For 7 crystals of space group P2_1/m, the table gives the minimum direct gaps as calculated with HSEsol. The calculations were run in VASP. These values were computed on structures that had already been relaxed with PBEsol. I added the mean atomic mass for comparison. It comes from the formula, not from the calculations.

| crystal | minimum direct gap (eV) | mean atomic mass (u) |
|---|---|---|
| In6S7 | 0.601 | 70 |
| PbSeO3 | 3.959 | 67 |
| HfTiO4 | 5.201 | 48 |
| SrSeO3 | 4.989 | 43 |
| Sb2TeSeS | 0.446 | 96 |
| BaSeO3 | 5.119 | 53 |
| RbHfAgTe3 | 0.755 | 126 |

There is a general tendency for the minimum direct gap to fall as the mean atomic mass rises, though not in every case. This does not hold for HfTiO4 and SrSeO3. Although HfTiO4 has a higher mean atomic mass, 48 u against 43 u, its minimum direct gap of 5.201 eV is larger than the 4.989 eV of SrSeO3.